### Table of band gap and elastic constant C11 for crystals that contain sulfur

Below are calculated values of the band gap and elastic constant C11 for 7 crystals that contain sulfur. The method is PBEsol, and the program is the unnamed code. Not every crystal here has been made. Calculations of this kind cannot tell whether it can be. Some are known only on paper.

<table>
<tr><th>crystal</th><th>band gap (eV)</th><th>C11 (GPa)</th></tr>
<tr><td>MgS (rock salt)</td><td>2.7</td><td>152.67</td></tr>
<tr><td>Zn5HgSe2S4 (P3m1)</td><td>0.8</td><td>106.63</td></tr>
<tr><td>Na2LiCuS2 (P-6m2)</td><td>0.6</td><td>117.03</td></tr>
<tr><td>Hg5Te2Se2S (R3m)</td><td>0.0</td><td>69.82</td></tr>
<tr><td>Hg6TeSeS4 (P3m1)</td><td>0.0</td><td>73.44</td></tr>
<tr><td>Cu2PS4 (I-42m)</td><td>0.0</td><td>55.95</td></tr>
<tr><td>CdSnSeS (R3m)</td><td>0.0</td><td>101.86</td></tr>
</table>

Crystals with a higher elastic constant C11 mostly have a larger band gap as well. There are exceptions. Na2LiCuS2 and Zn5HgSe2S4 go against this tendency. The elastic constant C11 of Na2LiCuS2 is higher, 117.03 GPa against 106.63 GPa. Yet its band gap is smaller, 0.6 eV against 0.8 eV. Of all crystals in the table, MgS has the highest elastic constant C11, at 152.67 GPa. The lowest elastic constant C11 belongs to Cu2PS4, at 55.95 GPa.